Using UPET with PET-OMat-S, volume per atom, shear modulus and density were computed for 11 crystals of space group Immm, and these values make up the table below.

```
crystal	volume per atom (Å³)	shear modulus (GPa)	density (g/cm³)
ScTiB4	9.3	227.0	4.06
Ti2VC3	9.8	181.9	5.18
Hf2VC3	11.4	169.9	10.77
HfNb2CN2	11.5	116.3	9.75
Zr2VC3	11.7	153.6	6.37
Zr2NbCN2	12.0	146.8	7.28
NiRu2	12.8	128.4	11.24
Lu2WMoO8	13.0	77.0	8.07
Hf2NiRu	16.6	53.2	12.92
Ag2Mo	16.8	36.0	10.27
SnPb2Se2S	28.4	23.4	7.05
```

- Next, set shear modulus against volume per atom. On the whole, the crystals with a higher shear modulus are those with a smaller volume per atom.
- Compare Zr2NbCN2 with HfNb2CN2. With 146.8 GPa against 116.3 GPa, Zr2NbCN2 has the higher shear modulus, and still its volume per atom is larger: 12.0 Å³ against 11.5 Å³.
- Averaged over the 3 crystals that contain vanadium, the shear modulus comes to 168.5 GPa, compared with 101.0 GPa for the rest.